# Young's modulus, elastic constant C44 and maximum zone-centre phonon frequency without LO shift for a set of crystals that contain indium

Below are 12 crystals that contain indium with their Young's modulus, elastic constant C44 and maximum zone-centre phonon frequency without LO shift, all calculated with SevenNet-0+D3(BJ) using SevenNet.

```
crystal            Young's modulus (GPa)  C44 (GPa)  max. phonon at Γ, no LO shift (cm⁻¹)
Y2GaInO6 (P-6m2)                  150.85       72.6                                681.81
Ga5In2N7 (I-4m2)                  187.71      101.5                                633.53
YScInN3 (P3m1)                    202.79       76.5                                546.32
ScInN2 (I4_1/amd)                 237.06      100.1                                459.88
InS (P6_3/mmc)                     42.24        8.3                                306.55
In2HgS4 (I-4)                      33.66       20.4                                305.95
Ga3InSe4 (P3m1)                    39.22        8.2                                274.73
Ga2In2Se3S (P3m1)                  35.03        6.9                                264.82
InSe (P6_3/mmc)                    24.32        3.1                                236.41
In2TeSe (P3m1)                     20.74        2.5                                219.48
InSbTe2S (R3m)                     21.22        4.2                                206.77
InSb3Te4Se2 (R3m)                  24.91        9.3                                173.86
```

Where the elastic constant C44 is higher, the Young's modulus tends to be higher as well. The tendency does not hold for In2HgS4 against InS. With an elastic constant C44 of 20.4 GPa against 8.3 GPa, In2HgS4 still has a Young's modulus of 33.66 GPa, which is lower than the 42.24 GPa of InS. The highest Young's modulus belongs to ScInN2, at 237.06 GPa, and the lowest Young's modulus to In2TeSe, at 20.74 GPa.